# A look at mean nearest-neighbour distance, density and formation energy in crystals of space group P3m1

Each of the 10 crystals of space group P3m1 in this table comes with its mean nearest-neighbour distance, density and formation energy, as calculated with PET-MAD-S 1.6 in UPET.

| crystal | mean nearest-neighbour distance (Å) | density (g/cm³) | formation energy (eV/atom) |
|---|---|---|---|
| TaNbP2 | 2.43 | 7.1 | -0.1864 |
| GeSn2Pb3 | 2.81 | 7.1 | 0.1609 |
| Si4Sn3C5 | 2.01 | 5.0 | 0.9154 |
| GaIn5N6 | 2.10 | 6.8 | -0.1752 |
| ZnAg2GeH8 | 1.63 | 3.7 | 0.4323 |
| HfTa4NbC6 | 2.24 | 13.0 | -0.8038 |
| Nb2CN | 2.05 | 6.4 | -0.5327 |
| HfSi5C6 | 1.91 | 4.8 | -0.2361 |
| Si4Ge3C | 2.21 | 3.9 | 0.2814 |
| Ti3TaAl2N2 | 2.28 | 6.3 | -1.1754 |

The mean nearest-neighbour distance generally follows the density. Crystals with a higher density mostly show a larger mean nearest-neighbour distance, even if not all of them do. The trend does not hold for Si4Sn3C5 and Si4Ge3C. With 5.0 g/cm³ against 3.9 g/cm³, Si4Sn3C5 is the one whose density is higher, but its mean nearest-neighbour distance is smaller (2.01 Å against 2.21 Å).